For 8 crystals that contain yttrium, the formation energy, shear modulus and bulk modulus were calculated with LDA. The program used was GPAW. The table below shows the results.

```
crystal,structure,formation energy (eV/atom),shear modulus (GPa),bulk modulus (GPa)
YScN2,P4/mmm,-2.109,150,199
YPd3,Cu3Au type,-0.892,66,162
YScTa2O8,P2,-3.596,47,86
Y3AgIr2,P-3m1,-0.682,45,129
YAlRh3,cubic perovskite,-0.260,40,143
Na2LiY3S6,C2/m,-2.004,35,54
YAg2Sn,Heusler,-0.442,21,97
Li2Y,cubic Laves,0.123,9,28
```

Among these crystals, the shear modulus ranges from 9 GPa for Li2Y to 150 GPa for YScN2. The table shows a tendency for the shear modulus to increase with the bulk modulus. Some crystals do not fit this tendency. YAlRh3 and YScTa2O8 do not follow this tendency. YAlRh3 has the higher bulk modulus (143 GPa against 86 GPa), but its shear modulus is lower (40 GPa against 47 GPa).